### Computed values for point defects in crystals that contain carbon: distance to the site's neighbours, density of states near the Fermi level and change in volume per atom

The table lists the distance to the site's neighbours, density of states near the Fermi level and change in volume per atom of 6 point defects in crystals that contain carbon, calculated with LAK in VASP.

| crystal | crystal structure | defect | mean distance to neighbours (Å) | DOS within 0.4 eV of the Fermi level (states/eV per atom) | change in volume (%) |
|---|---|---|---|---|---|
| NbC | rock salt | 12.5% Cl | 2.5393 | 0.47 | 7.0 |
| Zr2Hf3C5 | R-3m | 20% N | 2.3680 | 0.14 | -1.4 |
| Hf2TiC3 | Immm | 16.7% N | 2.2874 | 0.15 | -1.1 |
| HfC | I4/mmm | 25% P, +1% biaxial strain in the (001) plane | 2.4044 | 0.17 | 4.2 |
| Zr3Ta2C5 | R-3m | 20% N | 2.3443 | 0.25 | -1.4 |
| Ti3GeC2 | P6_3/mmc | 25% Sn | 3.0577 | 0.31 | 2.2 |

With 3.0577 Å, the distance to the site's neighbours of Ti3GeC2 with 25% Sn is the largest in the table. The distance to the site's neighbours of Hf2TiC3 with 16.7% N, 2.2874 Å, is the smallest. As a tendency, a higher density of states near the Fermi level goes with a larger distance to the site's neighbours. A few crystals may depart from it. An exception can be seen in NbC with 12.5% Cl and Ti3GeC2 with 25% Sn. With a density of states near the Fermi level of 0.47 states/eV per atom against 0.31 states/eV per atom, NbC with 12.5% Cl has the higher density of states near the Fermi level, and still its distance to the site's neighbours is smaller: 2.5393 Å against 3.0577 Å for Ti3GeC2 with 25% Sn. If we take only the 3 crystals that contain hafnium, the mean distance to the site's neighbours is 2.3533 Å. The crystals outside this group give a mean of 2.6471 Å.